### Sulfur vacancies: calculated outward shift of the neighbours, maximum shift of a host atom and gap between filled and empty levels

For this part of the work we calculated the outward shift of the neighbours, maximum shift of a host atom and gap between filled and empty levels of 17 sulfur vacancies, using r2SCAN+D3(BJ) as implemented in VASP 6.6.1, and the results are collected in the table below.

| crystal | crystal structure | defect | mean outward shift of neighbours (Å) | max. shift of a host atom (Å) | gap between filled and empty levels (eV) |
|---|---|---|---|---|---|
| W2Mo2TeS7 | P3m1 | S vacancy (site 1 of 7), cell of 35 atoms | 0.0 | 0.095 | 0.000 |
| ZrSeS | P3m1 | S vacancy, cell of 26 atoms | 0.3 | 0.348 | 0.000 |
| Hf2Sn2Se5S3 | Pm | S vacancy (site 3 of 3), cell of 23 atoms | 0.1 | 0.448 | 0.000 |
| W3MoSe5S3 | P3m1 | S vacancy (site 3 of 3), cell of 35 atoms | 0.0 | 0.061 | 0.078 |
| Mo2Se3S | P3m1 | S vacancy, cell of 23 atoms | 0.0 | 0.052 | 0.089 |
| TiSnSeS3 | P3m1 | S vacancy (site 2 of 6), cell of 35 atoms | 0.0 | 0.677 | 0.111 |
| PtS2 | CdI2 type | S vacancy, cell of 26 atoms | 0.0 | 0.067 | 0.254 |
| Mo4SeS7 | P3m1 | S vacancy (site 5 of 7), cell of 35 atoms | 0.0 | 0.080 | 0.291 |
| Mo2SeS3 | Pmm2 | S vacancy (site 2 of 3), cell of 23 atoms | 0.0 | 0.049 | 0.317 |
| WMo3SeS7 | Cm | S vacancy (site 6 of 7), cell of 23 atoms | 0.0 | 0.041 | 0.389 |
| W2MoTeS5 | Cm | S vacancy (site 2 of 5), cell of 26 atoms | 0.0 | 0.073 | 0.503 |
| WS2 | P6_3/mmc | S vacancy, cell of 23 atoms | 0.0 | 0.049 | 0.507 |
| Ga2SeS | P-6m2 | S vacancy, cell of 31 atoms | −0.1 | 0.130 | 0.559 |
| WMoSe2S2 | Cm | S vacancy (site 3 of 4), cell of 23 atoms | 0.0 | 0.069 | 0.599 |
| Sn4SeS7 | Cm | S vacancy (site 3 of 7), cell of 23 atoms | 0.0 | 0.662 | 0.745 |
| Sb4Se3S3 | Pm | S vacancy (site 2 of 6), cell of 39 atoms | −0.2 | 0.648 | 1.001 |
| ZnIn2S4 | R3m | S vacancy (next to 3 In and 1 Zn), cell of 27 atoms | −0.1 | 1.461 | 1.034 |

As the outward shift of the neighbours becomes larger, the gap between filled and empty levels generally becomes smaller, though a few crystals may depart from this pattern. The comparison between the S vacancy in Sn4SeS7 and the S vacancy in Ga2SeS runs the other way. Although the outward shift of the neighbours of the S vacancy in Sn4SeS7 is larger, at 0.0 Å against −0.1 Å, its gap between filled and empty levels is larger, at 0.745 eV against 0.559 eV.